Bulk modulus, mean nearest-neighbour distance and band gap in crystals of space group Pn-3m, calculated values

The table holds 7 crystals of space group Pn-3m. It lists their bulk modulus, mean nearest-neighbour distance and band gap. VASP 6.6.1 was used to compute these with r2SCAN. Mean atomic mass is taken from the formula. It is not part of the computed results.

```
crystal   bulk modulus (GPa)  mean atomic mass (u)  mean nearest-neighbour distance (Å)  band gap (eV)
Co2SiGe3               142.0                 60.64                                 2.39            0.0
Ni2SiGe3               132.9                 60.56                                 2.43            0.0
Co2Si3Ge               186.8                 45.79                                 2.33            0.0
Au2O                   114.6                136.65                                 2.05            0.2
Cu2O                   128.0                 47.70                                 1.84            0.8
Cu2S                    72.2                 53.05                                 2.13            1.7
Au2S                    79.0                142.00                                 2.28            2.4
```

Crystals with a larger band gap mostly have a lower bulk modulus. This is a tendency, not a strict rule. Cu2O and Au2O go against this tendency. Cu2O has the larger band gap, 0.8 eV against 0.2 eV. Yet its bulk modulus is higher, 128.0 GPa against 114.6 GPa. 3 crystals contain germanium. Their mean band gap is 0.0 eV. The mean for the others is 1.3 eV.